# Band gap, density and effective hole mass in a set of crystals that contain oxygen

Listed here are 8 crystals that contain oxygen together with their band gap, density and effective hole mass. The values come from PBEsol calculations run in VASP.

| crystal | structure | band gap (eV) | density (g/cm³) | hole mass (mₑ) |
|---|---|---|---|---|
| CsLaO2 | P6_3/mmc | 2.829 | 6.15 | 1.5 |
| TiSeO4 | Cmmm | 0.763 | 4.83 | 1.6 |
| BaZrHfPbO6 | I-4 | 3.298 | 8.33 | 1.1 |
| Al2CO | R-3m | 0.605 | 3.42 | 0.6 |
| LiAlO2 | P4_12_12 | 4.628 | 2.61 | 2.5 |
| Ba3SrTa2O9 | P6_3/mmc | 3.913 | 6.79 | 2.5 |
| Hf3Si2Ge2SnO16 | Pmm2 | 1.743 | 7.35 | 1.6 |
| YbLaAl2O6 | P-3m1 | 3.423 | 6.27 | 1.7 |

The band gap ranges from 0.605 eV for Al2CO to 4.628 eV for LiAlO2. As a rule, the band gap is larger where the effective hole mass is larger, though the trend is not strict. Compare TiSeO4 with BaZrHfPbO6: the effective hole mass is 1.6 mₑ for TiSeO4 and 1.1 mₑ for BaZrHfPbO6, so TiSeO4 has the larger effective hole mass. Its band gap, however, is smaller, 0.763 eV against 3.298 eV.

Band gaps calculated with PBEsol are usually smaller than measured ones.